Comparison of crystals that contain palladium by formation energy, mean nearest-neighbour distance and density

The table lists formation energy, mean nearest-neighbour distance and density for 12 crystals that contain palladium, calculated with PBEsol in Quantum ESPRESSO 7.5. Unlike the other values, the mean atomic mass follows directly from the formula.

| crystal | formation energy (eV/atom) | mean nearest-neighbour distance (Å) | mean atomic mass (u) | density (g/cm³) |
|---|---|---|---|---|
| Fe3PdIr3 (R3) | 0.0229 | 2.5758 | 122 | 15.41 |
| InAu2Pd (Pmmm) | −0.3029 | 2.8642 | 154 | 15.03 |
| Ni2PdPt (C2/m) | 0.0059 | 2.5825 | 105 | 13.52 |
| PdPb4 (Ccce) | −0.1283 | 2.8603 | 187 | 11.59 |
| CoPdPt2Si2Ge2 (I4mm) | −0.4479 | 2.4126 | 95 | 11.15 |
| PdSb2 (Pa-3) | −0.3634 | 2.6776 | 117 | 8.58 |
| V6FePd (Pm-3) | −0.1829 | 2.3528 | 58 | 7.63 |
| NiPdSi2 (Pmn2_1) | −0.5497 | 2.3327 | 55 | 6.93 |
| SrPdO2 (P4/mmm) | −1.6721 | 2.1759 | 57 | 6.77 |
| Ti2NbVPdSi3 (Pmm2) | −0.5372 | 2.5720 | 54 | 6.33 |
| PdF2 (P4_2/mnm) | −1.0162 | 2.0876 | 48 | 5.94 |
| Al7Pd3 (Im-3m) | −0.5644 | 2.5507 | 51 | 5.12 |

At the top in density stands Fe3PdIr3 with 15.41 g/cm³, at the bottom Al7Pd3 with 5.12 g/cm³. Crystals with a higher density tend to have a higher mean atomic mass as well.

Exceptions exist, among them Fe3PdIr3 and PdPb4. The density of Fe3PdIr3 is higher (15.41 g/cm³ versus 11.59 g/cm³), while its mean atomic mass is lower (122 u versus 187 u). PdPb4 has the heavier atoms but is still less dense than Fe3PdIr3. Its atoms take up more room, 26.8 Å³ against 13.1 Å³. Density is mean atomic mass over volume per atom, so the larger volume accounts for the difference.